# Calculated surface energy and mean nearest-neighbour distance of films that contain silicon

The table lists the calculated surface energy and mean nearest-neighbour distance of 13 films that contain silicon. All values were obtained with rigid-ion Morse in LAMMPS.

| crystal | crystal structure | film | surface energy (J/m²) | mean nearest-neighbour distance (Å) |
|---|---|---|---|---|
| ZnSiO3(11-20) | R3m | 6.3 Å | 0.28 | 1.7286 |
| MgSiO3(100) | C2/m | 12.3 Å | 0.89 | 1.6987 |
| Sc2Si2O7(110) | C2/m | 10.2 Å | 1.15 | 1.6913 |
| Zr2SiSnO8(100) | I-4m2 | 6.8 Å | 1.21 | 1.8465 |
| CaLi2SiO4(100) | I-42m | 12.6 Å | 1.25 | 1.7880 |
| TiSiO4(001) | P2/c | 6.7 Å | 1.38 | 1.7634 |
| Sc2TiSiO7(010) | Cm | 8.7 Å | 1.52 | 1.7522 |
| ZrSiO4(001) | I4_1/a | 5.3 Å | 1.68 | 1.7127 |
| Li2SiO3(110) | Cmc2_1 | 9.2 Å | 1.83 | 1.6743 |
| SnSiO4(010) | Cmmm | 9.8 Å | 2.02 | 1.8338 |
| SiO2(001) | rutile | 6.7 Å | 2.60 | 1.6305 |
| Al4SiO8(001) | C2/m | 14.8 Å | 2.60 | 1.7256 |
| Al2SiGeO7(010) | Cm | 3.9 Å | 2.70 | 1.7225 |

The mean nearest-neighbour distance is largest for Zr2SiSnO8(100), at 1.8465 Å, and smallest for SiO2(001), at 1.6305 Å. The mean nearest-neighbour distance and the surface energy appear unrelated in these data. A similar mean nearest-neighbour distance does not imply a similar surface energy: ZnSiO3(11-20) has 1.7286 Å and 0.28 J/m², Al4SiO8(001) has 1.7256 Å and 2.60 J/m².